# Computed volume per atom and density of crystals that contain germanium

The table lists the volume per atom and density of 10 crystals that contain germanium, calculated with r2SCAN+rVV10 in the unnamed code. Mean atomic masses in the table follow from the formulas and are not outputs of the calculations.

\begin{tabular}{lrrr}
\hline
crystal & volume per atom (Å³) & density (g/cm³) & mean atomic mass (u) \\
\hline
Ge5C7 (P3m1) & 11.3 & 5.5 & 37.27 \\
GeSn14C (F-43m) & 31.2 & 5.8 & 109.16 \\
GePbAs2 (R3m) & 30.3 & 5.9 & 107.42 \\
GeTe (rock salt) & 26.2 & 6.4 & 100.11 \\
Ga2GeSb2Te7 (P3m1) & 29.3 & 6.4 & 112.40 \\
GePb3Se4 (C2/m) & 30.1 & 7.0 & 126.26 \\
Ge2Bi2Te5 (P-3m1) & 31.3 & 7.1 & 133.47 \\
Ni2SiGe (Pmc2\_1) & 12.5 & 7.2 & 54.53 \\
Cu3Ge (P6\_3/mmc) & 12.2 & 8.9 & 65.82 \\
Ru2SiGe (P2\_1) & 13.6 & 9.3 & 75.71 \\
\hline
\end{tabular}

Ge2Bi2Te5 shows the largest volume per atom in the table (31.3 Å³), while Ge5C7 shows the smallest volume per atom (11.3 Å³). On the whole, the volume per atom increases with the mean atomic mass, though the trend admits exceptions.

Take Ga2GeSb2Te7 and GePbAs2. The mean atomic mass of Ga2GeSb2Te7 is higher, 112.40 u against 107.42 u, but its volume per atom, 29.3 Å³, is smaller than that of GePbAs2, 30.3 Å³. Averaged over the 3 crystals that contain tellurium, the volume per atom is 28.9 Å³, compared with 20.2 Å³ for the remaining entries.